# Results for crystals of three elements: elastic constant C33 and volume per atom

This table collects 16 crystals of three elements. Their elastic constant C33 and volume per atom were calculated with Quantum ESPRESSO 7.5 at the PBE level. With PBE, calculated volumes are usually a bit larger than measured ones, and densities a bit smaller as a result.

<table>
<tr><th>crystal</th><th>C33 (GPa)</th><th>volume per atom (Å³)</th></tr>
<tr><td>Sc4AlN5 (I4/mmm)</td><td>382.4</td><td>11.0</td></tr>
<tr><td>Sc2AlN3 (I4/mmm)</td><td>370.1</td><td>10.6</td></tr>
<tr><td>Al2PtRh (P4/mmm)</td><td>303.7</td><td>14.1</td></tr>
<tr><td>MgCoO3 (R-3)</td><td>253.3</td><td>9.6</td></tr>
<tr><td>InBiN2 (R-3m)</td><td>244.5</td><td>15.2</td></tr>
<tr><td>Al2NiRh (P4/mmm)</td><td>227.5</td><td>12.9</td></tr>
<tr><td>GaBP2 (P-4m2)</td><td>217.5</td><td>15.9</td></tr>
<tr><td>NaNbS2 (P6_3/mmc)</td><td>123.8</td><td>18.1</td></tr>
<tr><td>Pb3SeS2 (I4/mmm)</td><td>121.0</td><td>28.1</td></tr>
<tr><td>Ge2PbS3 (P-3m1)</td><td>101.3</td><td>22.3</td></tr>
<tr><td>NaHF2 (R-3m)</td><td>90.4</td><td>12.6</td></tr>
<tr><td>CdSn2S3 (P-3m1)</td><td>85.4</td><td>23.7</td></tr>
<tr><td>Al2BiAs (P-4m2)</td><td>72.8</td><td>28.0</td></tr>
<tr><td>Ca2ClF3 (R3m)</td><td>54.3</td><td>17.4</td></tr>
<tr><td>Rb2TiF6 (P-3m1)</td><td>30.7</td><td>17.3</td></tr>
<tr><td>LaIO (P4/nmm)</td><td>3.5</td><td>29.4</td></tr>
</table>

Looking at elastic constant C33 and volume per atom side by side, most crystals with a higher elastic constant C33 show a smaller volume per atom. One exception is Pb3SeS2. Its elastic constant C33 is higher than that of Rb2TiF6 (121.0 GPa against 30.7 GPa), yet its volume per atom is larger (28.1 Å³ against 17.3 Å³). Of the crystals in the table, 3 contain nitrogen. Their mean elastic constant C33 is 332.3 GPa, while the rest average 129.6 GPa.